**Data set: mean nearest-neighbour distance and density of crystals of space group Pmn2_1**

We calculate the mean nearest-neighbour distance and density of 9 crystals of space group Pmn2_1 with PBE, running CP2K 2026.2, and collect the results in this table. The mean atomic mass does not come from the calculations. It follows directly from the formula.

| crystal | mean atomic mass (u) | mean nearest-neighbour distance (Å) | density (g/cm³) |
|---|---|---|---|
| YNbO4 | 41 | 2.00 | 5.2 |
| Ni2W2CS | 88 | 2.03 | 12.1 |
| CoNiSiGe | 55 | 2.31 | 7.1 |
| CoPdSiGe | 67 | 2.37 | 7.7 |
| CoPtSiGe | 89 | 2.38 | 10.2 |
| Si3Ge | 39 | 2.38 | 3.1 |
| TiNiSi2 | 41 | 2.42 | 5.2 |
| TaNiSi2 | 74 | 2.43 | 9.2 |
| AlCo2Sb | 67 | 2.48 | 7.7 |

Across these crystals, the mean atomic mass and the mean nearest-neighbour distance do not relate in any obvious pattern. The series CoNiSiGe 2.31 Å, CoPdSiGe 2.37 Å, CoPtSiGe 2.38 Å replaces one element by the next one down its group, and the mean nearest-neighbour distance grows at every step. YNbO4 shows the smallest mean nearest-neighbour distance (2.00 Å), while AlCo2Sb shows the largest (2.48 Å).